# The gap between filled and empty levels and maximum atomic spin moment of selected point defects in crystals that contain oxygen, as calculated

The table below collects the gap between filled and empty levels and maximum atomic spin moment for 8 point defects in crystals that contain oxygen. Every value comes from a B1WC calculation carried out in VASP. The geometries come from an earlier relaxation with r2SCAN and were kept as they were for the present calculations.

| crystal | crystal structure | defect | gap between filled and empty levels (eV) | max. spin moment of an atom (μB) |
|---|---|---|---|---|
| Sr2SnO4 | Cmce | In-doped, cell of 28 atoms | 0.00 | 0.19 |
| SiO2 | Ibam | Ag-doped, cell of 54 atoms | 1.40 | 0.18 |
| ZnAg2SiO4 | Pc | As-doped, cell of 32 atoms | 0.89 | 0.20 |
| TiZnO3 | R3c | In-doped, cell of 40 atoms | 0.00 | 0.14 |
| ZrO2 | P2_1/c | 25% Lu | 0.00 | 0.32 |
| MgO | rock salt | Ag-doped, cell of 32 atoms | 0.00 | 0.42 |
| LiTaO3 | R3c | Zn-doped, cell of 40 atoms | 1.55 | 0.71 |
| LaAlO3 | R-3c | 25% Pb | 0.83 | 0.29 |

In this table, the gap between filled and empty levels and the maximum atomic spin moment show no clear relation to each other.